# Maximum shift of a host atom and outward shift of the neighbours of point defects in crystals that contain silicon

For each of 12 point defects in crystals that contain silicon, the following table gives the maximum shift of a host atom and outward shift of the neighbours as calculated with PBEsol in VASP 6.6.1.

| crystal | crystal structure | defect | max. shift of a host atom (Å) | mean outward shift of neighbours (Å) |
|---|---|---|---|---|
| Si3Ge4Sn3 | R3m | Ge-on-Si antisite (next to 1 Ge and 3 Si), cell of 30 atoms | 0.05 | 0.04 |
| Ge2SiN4 | Cc | Si-on-Ge antisite (site 2 of 2), cell of 28 atoms | 0.10 | -0.09 |
| NiSi | Pnma | Si vacancy, cell of 31 atoms | 0.10 | -0.01 |
| Ti3TaSi4 | Pmmm | Ti vacancy (site 1 of 3), cell of 31 atoms | 0.11 | -0.07 |
| PdPt3Si3Ge | Pm | Ge vacancy, cell of 31 atoms | 0.13 | -0.05 |
| Ru4Si3Ge | R3 | Ge vacancy, cell of 31 atoms | 0.13 | -0.06 |
| SiGeN2O | Cm | Si-on-Ge antisite, cell of 30 atoms | 0.18 | -0.10 |
| RuSi | P2_13 | Ru-on-Si antisite, cell of 32 atoms | 0.26 | -0.01 |
| Si4SnC5 | P3m1 | Si vacancy (site 4 of 4), cell of 29 atoms | 0.28 | 0.25 |
| Si2GeSn3N8 | Pm | Si-on-Sn antisite (site 1 of 3), cell of 28 atoms | 0.32 | -0.25 |
| CdMoSiO6 | P312 | O vacancy, cell of 26 atoms | 0.43 | 0.28 |
| Si4C | R3m | Si vacancy (site 1 of 8), cell of 29 atoms | 0.52 | -0.48 |

Of all entries, the Ge-on-Si antisite in Si3Ge4Sn3 has the smallest maximum shift of a host atom at 0.05 Å, whereas the Si vacancy in Si4C reaches 0.52 Å, the largest maximum shift of a host atom listed. Within this set, the outward shift of the neighbours does not follow the maximum shift of a host atom in any obvious way. On average, crystals that contain germanium (6 of them) show a maximum shift of a host atom of 0.15 Å, and the others one of 0.28 Å.